The table below lists the elastic constant C11, minimum optical phonon frequency and Poisson's ratio of 9 crystals of three elements, all calculated with PET-OMAD-S in UPET.

| crystal | structure | C11 (GPa) | min. optical phonon at Γ (cm⁻¹) | Poisson's ratio |
|---|---|---|---|---|
| Zn3SnTe4 | P4/mmm | 85 | −34 | 0.339 |
| NaInSi | P4/nmm | 53 | 85 | 0.316 |
| TiWC | I-4m2 | 452 | 114 | 0.311 |
| AlMo3C2 | P6_3/mmc | 317 | 55 | 0.291 |
| Al2CdTe4 | P-42m | 49 | 45 | 0.290 |
| Ga2PN | P-4m2 | 224 | 132 | 0.261 |
| NaBe2Ge2 | P4/nmm | 117 | 84 | 0.259 |
| Ti3AlC | Pm-3m | 308 | 250 | 0.244 |
| Ti3CdC | Pm-3m | 302 | 159 | 0.237 |

In this set, the Poisson's ratio was highest for Zn3SnTe4, with 0.339, and lowest for Ti3CdC, with 0.237. On the whole, the Poisson's ratio was lower where the minimum optical phonon frequency was higher, although the tendency was not strict. Comparing NaInSi with Al2CdTe4 went against the tendency: the minimum optical phonon frequency of NaInSi was higher (85 cm⁻¹ against 45 cm⁻¹), yet its Poisson's ratio was higher (0.316 against 0.290). Likewise, NaBe2Ge2 had a Poisson's ratio of 0.259 while TiWC had one of 0.311, which was higher, even though TiWC had the higher minimum optical phonon frequency (114 cm⁻¹ against 84 cm⁻¹). Where the table showed a negative phonon frequency, this represented an imaginary mode, and the structure in question was recorded as not stable in this form.